Results for crystals with the zinc-blende structure: density, minimum direct gap and volume per atom

I ran mBEEF calculations in VASP for 6 crystals with the zinc-blende structure, and the table gives the resulting density, minimum direct gap and volume per atom. Note that the mean atomic mass column comes from the chemical formula, not from the calculations.

```
crystal  density (g/cm³)  minimum direct gap (eV)  mean atomic mass (u)  volume per atom (Å³)
MgSe                 3.3                     3.79                 51.64                  26.2
BP                   3.0                     3.78                 20.89                  11.5
ZnSe                 5.1                     1.93                 72.18                  23.5
CdS                  4.6                     1.83                 72.23                  25.8
ZnTe                 5.5                     1.64                 96.49                  29.2
CdSe                 5.4                     1.22                 95.69                  29.3
```

- Crystals with a higher mean atomic mass tend to have a larger volume per atom as well, although the trend is not strict.
- An exception is ZnSe: its mean atomic mass (72.18 u) is higher than that of MgSe (51.64 u), yet its volume per atom (23.5 Å³) is smaller than that of MgSe (26.2 Å³).
- BP shows the smallest volume per atom (11.5 Å³), and CdSe the largest (29.3 Å³).